Notes on minimum direct gaps in crystals of space group I-42d

Table of minimum direct gaps, calculated with r2SCAN0 in VASP, covering 10 crystals of space group I-42d. Geometries: taken from a prior relaxation with HSE06. The mean atomic mass needs no calculation beyond the formula.

```
crystal  minimum direct gap (eV)  mean atomic mass (u)
InCuTe2                    1.845                 108.4
GaAgTe2                    2.012                 108.2
AlAgSe2                    3.284                  73.2
GaCuSe2                    2.226                  72.8
MgSiAs2                    2.657                  50.6
SnO2                       5.211                  50.2
ZnGeP2                     2.861                  50.0
GaCuS2                     3.108                  49.3
GeO2                       7.135                  34.9
SiO2                       8.663                  20.0
```

SiO2 has the largest minimum direct gap, at 8.663 eV. InCuTe2 has the smallest, at 1.845 eV. Most crystals with a larger minimum direct gap have a lower mean atomic mass, but the trend is not strict.

AlAgSe2 goes against this: its minimum direct gap is larger than that of MgSiAs2 (3.284 eV against 2.657 eV), yet its mean atomic mass of 73.2 u is higher than the 50.6 u of MgSiAs2. Split by whether they contain oxygen: 3 crystals do, with a mean minimum direct gap of 7.003 eV, and the rest average 2.570 eV.